Point defects in crystals that contain carbon: gap between filled and empty levels and maximum atomic spin moment from calculation

Each of the 6 point defects in crystals that contain carbon in this table has its gap between filled and empty levels and maximum atomic spin moment from an LDA calculation run in VASP. Before these calculations, the crystal structures were relaxed with PBEsol.

| crystal | crystal structure | defect | gap between filled and empty levels (eV) | max. spin moment of an atom (μB) |
|---|---|---|---|---|
| Si2CO6 | C2 | Si vacancy, cell of 35 atoms | 0.074 | 0.736 |
| Al2CS | Cm | Al vacancy (4-fold site), −1.6% biaxial strain in the (11-20) plane, cell of 31 atoms | 0.000 | 0.323 |
| CaCO3 | R-3c | Li interstitial, cell of 41 atoms | 0.845 | 0.275 |
| Si4SnC5 | I-4 | Si vacancy, cell of 29 atoms | 0.000 | 0.263 |
| AgBC4N4 | P-43m | As-doped, cell of 40 atoms | 0.129 | 0.180 |
| GeC | P6_3mc | C vacancy (site 1 of 2), −2% biaxial strain in the (0001) plane, cell of 31 atoms | 0.000 | 0.000 |

There is no obvious trend linking maximum atomic spin moment to gap between filled and empty levels among these crystals.